# Table of minimum direct gap and volume per atom for crystals of space group Pm

The table lists the minimum direct gap and volume per atom of 8 crystals of space group Pm. All values were calculated with PBEsol in VASP.

| crystal | minimum direct gap (eV) | volume per atom (Å³) |
|---|---|---|
| RbLiH2O2 | 3.0 | 13.722 |
| BaSnC2S2N2Cl2 | 2.7 | 21.314 |
| Zr2SnPb3O9 | 2.7 | 14.259 |
| Al3As3N8 | 1.1 | 11.835 |
| CdSnH2O4 | 1.1 | 10.085 |
| Zn3CdSe4 | 0.9 | 23.825 |
| GaInB2N4 | 0.7 | 10.471 |
| In4AsP3 | 0.3 | 26.054 |

The volume per atom of In4AsP3 is 26.054 Å³, the largest in the table. The volume per atom of CdSnH2O4 is 10.085 Å³, the smallest. The data give no clear trend between the minimum direct gap and the volume per atom. The mean volume per atom is 12.689 Å³ for the 3 crystals that contain oxygen. It is 18.700 Å³ for the remaining crystals.